Notes on films with (100) faces: band gap, surface energy and ionisation energy

The following 13 films with (100) faces were calculated with PBE. The program was VASP. The table shows their band gap, surface energy and ionisation energy.

| crystal | crystal structure | film | band gap (eV) | surface energy (J/m²) | ionisation energy (eV) |
|---|---|---|---|---|---|
| TiO2(100) | P4_2/mnm | 13.9 Å | 2.182 | 0.6 | 7.58 |
| MgTaNbO6(100) | P4_2nm | 4.8 Å | 3.082 | 0.8 | 8.00 |
| GeTe(100) | Pnma | 6.0 Å | 0.846 | 0.1 | 4.20 |
| Na3AsSe4(100) | P-42_1c | 14.8 Å | 0.798 | 0.2 | 5.53 |
| BaClF(100) | P4/nmm | 6.6 Å | 4.758 | 0.4 | 6.00 |
| In5As2P3(100) | I-4m2 | 6.4 Å | 0.564 | 0.6 | 5.01 |
| Sc5InN6(100) | C2/m | 20.5 Å | 0.240 | 1.2 | 3.80 |
| ZnSnO3(100) | C2/m | 10.4 Å | 1.588 | 0.9 | 6.74 |
| AlNO4(100) | I-4 | 4.6 Å | 2.996 | -0.8 | 7.66 |
| BaSn2PbO6(100) | I-42m | 5.8 Å | 1.968 | 0.7 | 4.91 |
| Cs2PdI2F4(100) | C2/m | 17.7 Å | 1.097 | 0.1 | 5.69 |
| Pb5Se2S3(100) | Imm2 | 4.3 Å | 1.669 | 0.2 | 4.75 |
| B3AsN2(100) | Imm2 | 8.6 Å | 1.528 | 0.1 | 5.72 |

On the whole, the band gap is larger where the ionisation energy is higher. This is a tendency, not a law. Na3AsSe4(100) is an exception. Its ionisation energy is higher than that of Pb5Se2S3(100) (5.53 eV against 4.75 eV). Yet its band gap, 0.798 eV, is smaller than that of Pb5Se2S3(100), 1.669 eV.

Consider the 3 crystals that contain arsenic. Their mean band gap is 0.963 eV. The remaining crystals average 2.043 eV. The band gap reaches its maximum for BaClF(100) and its minimum for Sc5InN6(100). The two values are 4.758 eV and 0.240 eV.